For 6 crystals that contain iridium, density of states near the Fermi level and mean nearest-neighbour distance were calculated with r2SCAN+D3(BJ), using the unnamed code. The results are collected below. Unlike the other values, the mean atomic mass comes directly from the formula.

```
crystal,structure,DOS within 0.2 eV of the Fermi level (states/eV per atom),mean nearest-neighbour distance (Å),mean atomic mass (u)
IrO2,fluorite,0.46,2.12,74.7
IrO2,rutile,0.47,1.95,74.7
IrO2,P4_2/mnm,0.47,1.95,74.7
IrO2,I4_1/amd,0.57,1.97,74.7
CuIr,R-3m,1.06,2.60,127.9
CuIr,C2/m,1.20,2.44,127.9
```

No crystal in the table exceeds the density of states near the Fermi level of CuIr (C2/m), 1.20 states/eV per atom, and none falls below that of IrO2 (fluorite), 0.46 states/eV per atom. A higher density of states near the Fermi level tends to come with a higher mean atomic mass.